Here we have calculated the band gap and effective electron mass for 12 crystals that contain germanium, using LDA as the method and CP2K as the program, and collected the results in a table. The geometry of each crystal was taken from a previous relaxation, which used PBE as its method. The mean atomic mass in the table is not a result of the calculations. It follows directly from the chemical formula. Band gaps from LDA are generally smaller than what measurements give, and this should be kept in mind when reading them.

| crystal | band gap (eV) | electron mass (mₑ) | mean atomic mass (u) |
|---|---|---|---|
| Ge2SnN4 (Imma) | 0.567 | 0.126 | 45.71 |
| SiGe3Sn4O16 (Imm2) | 0.722 | 0.178 | 40.70 |
| Ge2SnN4 (R3m) | 0.826 | 0.125 | 45.71 |
| In4SiGe3O14 (R-3m) | 0.940 | 0.182 | 42.24 |
| Si2GeSn3N8 (Pm) | 1.205 | 0.255 | 42.64 |
| Si4GeC5 (R3m) | 1.637 | 0.320 | 24.50 |
| MgZn2GeO4 (Cm) | 1.719 | 0.664 | 36.46 |
| Al4SiGeS10 (Pmn2_1) | 1.723 | 0.321 | 33.08 |
| Si2GeSnO8 (Cmm2) | 1.890 | 0.283 | 31.29 |
| SiGe5N8 (R-3m) | 1.961 | 0.388 | 35.95 |
| GeO2 (Cc) | 3.198 | 0.515 | 34.88 |
| Si3Ge3N8 (Cc) | 3.386 | 0.437 | 29.59 |

There is a clear trend between the band gap and the effective electron mass. On the whole, the crystals with a larger band gap also show a larger effective electron mass. We should not expect the rule to hold for every pair. For SiGe5N8 and MgZn2GeO4, the band gap values are 1.961 eV and 1.719 eV, so SiGe5N8 has the larger one, but the effective electron mass values are 0.388 mₑ and 0.664 mₑ, and the effective electron mass of SiGe5N8 is smaller.